For 8 films that contain nickel, density of states near the Fermi level and work function were calculated with rev-vdW-DF2 in VASP. The table sums up what came out. The geometries were taken as relaxed with r2SCAN, a different method from the one used for these results.

```
crystal          crystal structure    film  DOS within 0.2 eV of the Fermi level (states/eV per atom)  work function (eV)
Al4CoNiRu2(100)             I4/mmm  10.4 Å                                                      0.640                5.01
Ni4Mo(101)                    I4/m  11.9 Å                                                      1.023                5.01
FeCo4Ni4(001)               I4/mmm   6.9 Å                                                      1.394                4.98
NiIrSi4(11-20)                R-3m   3.9 Å                                                      0.447                4.89
Ni2SiGe(001)                P2_1/m  17.0 Å                                                      0.348                4.67
NiGe(001)                     Pnma  11.5 Å                                                      0.463                4.66
VNi2(100)                     Immm   6.2 Å                                                      1.215                4.65
YAl3Ni(010)                   Pnma   6.0 Å                                                      0.702                4.17
```

There is no obvious pattern connecting density of states near the Fermi level with work function in the table. The density of states near the Fermi level is highest for FeCo4Ni4(001), at 1.394 states/eV per atom, and lowest for Ni2SiGe(001), at 0.348 states/eV per atom.